The 10 films that contain tantalum in the following table were each treated with PBE in SIESTA 5.4.2, and the table shows the calculated density of states near the Fermi level and work function. The crystal structures had been relaxed with LDA before these calculations were carried out.

| crystal | crystal structure | film | DOS within 0.2 eV of the Fermi level (states/eV per atom) | work function (eV) |
|---|---|---|---|---|
| TiTaWMo(010) | Cmm2 | 6.8 Å | 1.228 | 4.4 |
| TiTaNbMo3(010) | Cmm2 | 6.8 Å | 1.174 | 4.3 |
| Ta2Ni(101) | I4/mcm | 9.4 Å | 1.043 | 3.7 |
| TaRe(100) | Cmmm | 9.4 Å | 0.853 | 3.5 |
| TiTa3C3(11-20) | R3m | 7.7 Å | 0.579 | 3.5 |
| TaNbW2O8(010) | Cmmm | 3.5 Å | 0.512 | 4.7 |
| HfTiTaN3(11-20) | P3m1 | 7.7 Å | 0.496 | 3.1 |
| TaW3Si3Ge2(100) | – | 12 Å, Ta at the surface | 0.376 | 3.0 |
| Ta2NbAl9(100) | C2/m | 20.4 Å | 0.325 | 4.1 |
| TaGeC2(10-10) | P6_3mc | 11.3 Å | 0.298 | 4.5 |

In this table there is no clear relation between the density of states near the Fermi level and the work function. The 3 crystals that contain niobium have a mean work function of 4.4 eV, compared with 3.7 eV for the others. TaNbW2O8(010) has the largest work function in the table, at 4.7 eV, whereas the smallest work function belongs to TaW3Si3Ge2(100), at 3.0 eV.